For 6 crystals of space group P-6m2, the volume per atom, density and shear modulus were calculated with WC using SIESTA 5.4.2, and the results are given below. The mean atomic mass is not a calculated result but follows from the formula.

```
crystal,volume per atom (Å³),density (g/cm³),shear modulus (GPa),mean atomic mass (u)
InAu2Sn,22.412,11.622,14.04,156.87
Zn3Au,14.791,11.033,44.72,98.28
BaSrO2,18.186,5.865,43.16,64.24
LaYBe3As4,22.339,4.580,33.35,61.62
Y2Be3As4,21.209,4.389,33.77,56.06
SiGe,21.721,3.850,53.07,50.36
```

- Most crystals with a higher shear modulus show a smaller volume per atom, although the pattern is not strict.
- The tendency does not hold for SiGe and BaSrO2. With 53.07 GPa against 43.16 GPa, SiGe leads in shear modulus, while its volume per atom of 21.721 Å³ is larger than the 18.186 Å³ of BaSrO2.
- The shear modulus ranges from 14.04 GPa for InAu2Sn to 53.07 GPa for SiGe.